Point defects in crystals that contain germanium: outward shift of the neighbours and maximum shift of a host atom

The outward shift of the neighbours and maximum shift of a host atom below are computed values. We got them with GFN1-xTB in tblite, for 9 point defects in crystals that contain germanium.

```
crystal    crystal structure                                                                      defect  mean outward shift of neighbours (Å)  max. shift of a host atom (Å)
Si4GeSnC4               P3m1                                   C vacancy (site 3 of 4), cell of 29 atoms                                 -0.23                           1.08
Si4GeSn3                  P2                                                Ge vacancy, cell of 31 atoms                                 -0.53                           1.05
SiGe4C                  P3m1                                                 C vacancy, cell of 23 atoms                                 -0.85                           0.85
Si2GeC                  P3m1  Si-on-C antisite, +2% biaxial strain in the (0001) plane, cell of 36 atoms                                  0.28                           0.37
SiGe                      Pm                                  Ge vacancy (site 1 of 8), cell of 31 atoms                                 -0.16                           0.29
Si4Ge3Sn                P3m1                                         Si-on-Sn antisite, cell of 32 atoms                                 -0.19                           0.21
ZrSi4GeN8               C2/m                                         Zr-on-Ge antisite, cell of 56 atoms                                  0.00                           0.13
Si2Ge                   C2/m                           Ge-on-Si antisite (site 4 of 4), cell of 24 atoms                                  0.05                           0.05
SiGe5Sn2                P3m1                                         Ge-on-Si antisite, cell of 32 atoms                                  0.03                           0.03
```

The maximum shift of a host atom runs from 0.03 Å for the Ge-on-Si antisite in SiGe5Sn2 up to 1.08 Å for the C vacancy in Si4GeSnC4. Now compare the outward shift of the neighbours with the maximum shift of a host atom. A larger outward shift of the neighbours mostly comes with a smaller maximum shift of a host atom. The trend isn't perfect. Compare the Si-on-C antisite in Si2GeC with the Zr-on-Ge antisite in ZrSi4GeN8. Outward shift of the neighbours: 0.28 Å and 0.00 Å. Maximum shift of a host atom: 0.37 Å and 0.13 Å. So the Si-on-C antisite in Si2GeC has the larger outward shift of the neighbours, but its maximum shift of a host atom is larger. Another exception is the C vacancy in Si4GeSnC4 and the C vacancy in SiGe4C. Of the two, the C vacancy in Si4GeSnC4 has the larger outward shift of the neighbours, -0.23 Å to -0.85 Å. Yet the maximum shift of a host atom of the C vacancy in Si4GeSnC4 is larger, 1.08 Å to 0.85 Å. Now group them. Crystals that contain carbon: 3 of them, mean maximum shift of a host atom 0.77 Å. All the others: mean maximum shift of a host atom 0.29 Å.